**Computed values of distance to the site's neighbours and change in volume per atom for point defects in crystals that contain nitrogen**

We start with 15 point defects in crystals that contain nitrogen. Their distance to the site's neighbours and change in volume per atom were calculated with GFN1-xTB in tblite 0.8.0, and the table shows the results.

| crystal | crystal structure | defect | mean distance to neighbours (Å) | change in volume (%) |
|---|---|---|---|---|
| AlB5N6 | R3 | O-doped, cell of 48 atoms | 1.60 | 1.05 |
| Si5SnN8 | Pm | 12.5% O | 1.68 | 3.68 |
| AlB4N5 | R3m | 6.25% Si | 1.72 | 4.41 |
| BN | wurtzite | Zn-doped, cell of 48 atoms | 1.83 | 3.21 |
| B7PN6 | I-4m2 | 7.14% Ge | 1.98 | 8.00 |
| Si5GeN8 | R-3m | Ga-doped, cell of 28 atoms | 2.06 | 1.74 |
| B2PN | P3m1 | Te-doped, cell of 48 atoms | 2.14 | 2.97 |
| Ti5CN4 | R-3m | 20% Zr | 2.14 | 1.85 |
| Ti3CN2 | P2_1/m | 25% B | 2.17 | 2.93 |
| TiN | rock salt | Re-doped, cell of 32 atoms | 2.23 | −1.29 |
| B4AsN3 | Pmm2 | 25% Ge | 2.30 | 43.01 |
| Ti4CN3 | Pmmm | 8.33% Cl | 2.33 | 4.26 |
| Ti2CN | R-3m | 14.3% P | 2.33 | 4.56 |
| B5As2N3 | R3m | 25% Sn | 2.38 | 1.65 |
| B2AsN | Pm | 16.7% Si | 2.51 | 29.29 |

B2AsN with 16.7% Si stands out with the largest distance to the site's neighbours in the table (2.51 Å), while the smallest distance to the site's neighbours belongs to O-doped AlB5N6 (1.60 Å). The distance to the site's neighbours and the change in volume per atom seem to vary independently in this set of crystals, with no clear pattern linking them. B4AsN3 with 25% Ge and Ti2CN with 14.3% P have nearly the same distance to the site's neighbours, 2.30 Å and 2.33 Å, but clearly different values of change in volume per atom: 43.01 % and 4.56 %. Taking the mean distance to the site's neighbours of the 3 crystals that contain arsenic gives 2.40 Å, and the same mean for all the others gives 2.02 Å.